Below are the band gap, effective electron mass and effective hole mass for 6 crystals that contain gallium. All values were calculated with PBEsol using SIESTA. The crystal structures were relaxed beforehand with HSE06, a different method from the one used for these values.

```
crystal	band gap (eV)	electron mass (mₑ)	hole mass (mₑ)
GaAg2BS4 (I-4)	1.70	0.20	0.8
GaInCu2S4 (I-42m)	0.40	0.10	0.3
Zn4AlGaAg2Se8 (Amm2)	0.91	0.09	0.3
Zn2GaAgSe4 (I-42m)	0.74	0.08	0.2
AlGa2As2P (Imm2)	1.37	0.09	0.2
GaCuTe2 (I-42d)	0.34	0.04	0.1
```

A larger effective hole mass mostly goes with a larger effective electron mass in this table. The 3 crystals that contain silver have a mean effective hole mass of 0.4 mₑ. For the others, the mean is 0.2 mₑ.